**Table of band gap, lattice parameter a and density for crystals of space group P2_1/c**

These are calculated values, not measured ones: band gap, lattice parameter a and density for 6 crystals of space group P2_1/c, computed with optB88-vdW using SIESTA.

| crystal | band gap (eV) | a (Å) | density (g/cm³) |
|---|---|---|---|
| NaSb | 0.34 | 6.7554 | 4.0 |
| SbTeI | 0.87 | 7.4816 | 5.4 |
| InTeI | 0.84 | 7.5956 | 5.5 |
| AuTeI | 0.49 | 7.1976 | 7.4 |
| HfO2 | 3.93 | 5.1387 | 9.9 |
| PdPtGe2 | 0.00 | 7.3725 | 10.8 |

The extremes of the band gap are HfO2 at 3.93 eV and PdPtGe2 at 0.00 eV. I could not find a consistent link between the band gap and the density in these data.